The maximum atomic spin moment and maximum gap near the Fermi level of some point defects in crystals that contain tantalum

We calculated the maximum atomic spin moment and maximum gap near the Fermi level of 13 point defects in crystals that contain tantalum with HSE06. The calculations were run in the unnamed plane-wave code. The results are in the table. The structures used here come from an earlier relaxation with r2SCAN.

```
crystal      crystal structure                                      defect  max. spin moment of an atom (μB)  max. gap near the Fermi level (eV)
MgTa2O6               P4_2/mnm                  Ru-doped, cell of 36 atoms                               1.9                               2.514
Ta2NiO6               P4_2/mnm                  Al-doped, cell of 36 atoms                               1.7                               3.438
LuYTa2O8                    C2  middle pair of N dopants, cell of 24 atoms                               1.3                               2.193
TaNbAl2O8                 Pnc2  Al vacancy (site 2 of 2), cell of 47 atoms                               0.7                               2.342
ScTaO4                    P2/c         Ta-on-Sc antisite, cell of 24 atoms                               0.6                               4.521
Ba3MgTaNbO9               P3m1  Ba vacancy (site 2 of 3), cell of 29 atoms                               0.5                               3.114
TaInO4                    P2/c                                     6.25% P                               0.4                               1.684
Lu2TaNbO8                   P2                  Br-doped, cell of 24 atoms                               0.4                               3.222
Ta2O5                     Cmmm                  As-doped, cell of 28 atoms                               0.4                               1.348
YTaO4                     C2/c                  Ca-doped, cell of 24 atoms                               0.3                               5.161
TaNb2VO10                 Amm2                                      25% Ti                               0.3                               1.750
Ta3VO10                   Amm2                  Hf-doped, cell of 42 atoms                               0.3                               2.202
K3TaO8                   I-42m   K vacancy (4-fold site), cell of 23 atoms                               0.1                               4.718
```

In the table, the maximum gap near the Fermi level ranges from 1.348 eV for As-doped Ta2O5 to 5.161 eV for Ca-doped YTaO4. So Ca-doped YTaO4 has the largest maximum gap near the Fermi level and As-doped Ta2O5 the smallest maximum gap near the Fermi level. In this table, the maximum atomic spin moment and the maximum gap near the Fermi level do not seem to be related.